### Point defects in crystals that contain nitrogen: change in volume per atom and distance to the site's neighbours

The table below lists the change in volume per atom and distance to the site's neighbours of 10 point defects in crystals that contain nitrogen, all calculated with PBE in the unnamed code.

| crystal | crystal structure | defect | change in volume (%) | mean distance to neighbours (Å) |
|---|---|---|---|---|
| SiGeSnN4 | P2_1/m | 16.7% B | -2.7 | 1.62 |
| B2PN | P-4m2 | 6.25% S | -0.1 | 1.92 |
| Al3Ga2InN6 | P1 | Fe-doped, cell of 36 atoms | 0.6 | 1.99 |
| Li2PNO6 | R32 | Mg-doped, cell of 40 atoms | -1.0 | 2.13 |
| Sc3AlGa2N6 | Cm | C-doped, cell of 36 atoms | -1.0 | 2.15 |
| ZrHfN2 | C2/m | 6.25% C | 0.5 | 2.27 |
| Sc7InN8 | C2/m | 12.5% C | 1.4 | 2.29 |
| Al2PN | R3m | 6.25% S | -0.4 | 2.33 |
| In2PN | P-4m2 | As-doped, cell of 32 atoms | 0.7 | 2.58 |
| In4As2PN | Cm | Ge-doped, cell of 32 atoms | 3.5 | 2.66 |

For distance to the site's neighbours, the extremes are Ge-doped In4As2PN (2.66 Å), with the largest value, and SiGeSnN4 with 16.7% B (1.62 Å), with the smallest value. On the whole, distance to the site's neighbours and change in volume per atom go together here: where the distance to the site's neighbours is larger, the change in volume per atom is usually larger too. Exceptions exist. For Al2PN with 6.25% S, the distance to the site's neighbours is 2.33 Å and the change in volume per atom -0.4 %, for Fe-doped Al3Ga2InN6 they are 1.99 Å and 0.6 %, so the distance to the site's neighbours of Al2PN with 6.25% S is larger while its change in volume per atom is smaller. The same happens with C-doped Sc3AlGa2N6 and B2PN with 6.25% S: C-doped Sc3AlGa2N6 has a larger distance to the site's neighbours than B2PN with 6.25% S (2.15 Å vs. 1.92 Å) but a smaller change in volume per atom (-1.0 % vs. -0.1 %). Splitting the table, the 4 entries that contain indium come out at a mean distance to the site's neighbours of 2.38 Å, compared with 2.07 Å for the remainder.